This table covers 14 crystals of space group P-3m1. For each crystal it gives mean nearest-neighbour distance and formation energy. The values come from MACE-MPA-0 calculations run in MACE.

```
crystal,mean nearest-neighbour distance (Å),formation energy (eV/atom)
ScAl2GaO6,1.92,-2.971
ZrTi2O6,2.07,-3.089
NbVN2,2.13,-0.906
Ti3SbO2,2.25,-1.729
Co2NiSi6,2.31,-0.462
BaCaGa4P4,2.57,-0.657
ZnFe2HgSb4,2.65,0.078
Ba2TiNbS6,2.66,-1.561
EuZn2As2,2.66,-0.697
NiAuSn2,2.67,-0.233
LiCuSn2,2.69,-0.133
Ag2Au3Pt4Sn3,2.79,-0.173
NbAlTe2,2.90,-0.120
RbNa5,3.63,0.031
```

Of all crystals in the table, ZnFe2HgSb4 has the highest formation energy, with 0.078 eV/atom. ZrTi2O6 has the lowest, with −3.089 eV/atom. Sorting by formation energy gives a rough picture of the mean nearest-neighbour distance. Crystals with a higher formation energy mostly also have a larger mean nearest-neighbour distance. ZnFe2HgSb4 and Ag2Au3Pt4Sn3 are an example of an exception. Although the formation energy of ZnFe2HgSb4 is higher, at 0.078 eV/atom against −0.173 eV/atom, its mean nearest-neighbour distance is smaller, at 2.65 Å against 2.79 Å. Another exception is Co2NiSi6 compared with Ba2TiNbS6. Co2NiSi6 has the higher formation energy, at −0.462 eV/atom against −1.561 eV/atom. Its mean nearest-neighbour distance is nonetheless smaller, at 2.31 Å against 2.66 Å. Averaged over the 3 crystals that contain oxygen, the formation energy is −2.596 eV/atom. Averaged over the others, it is −0.439 eV/atom.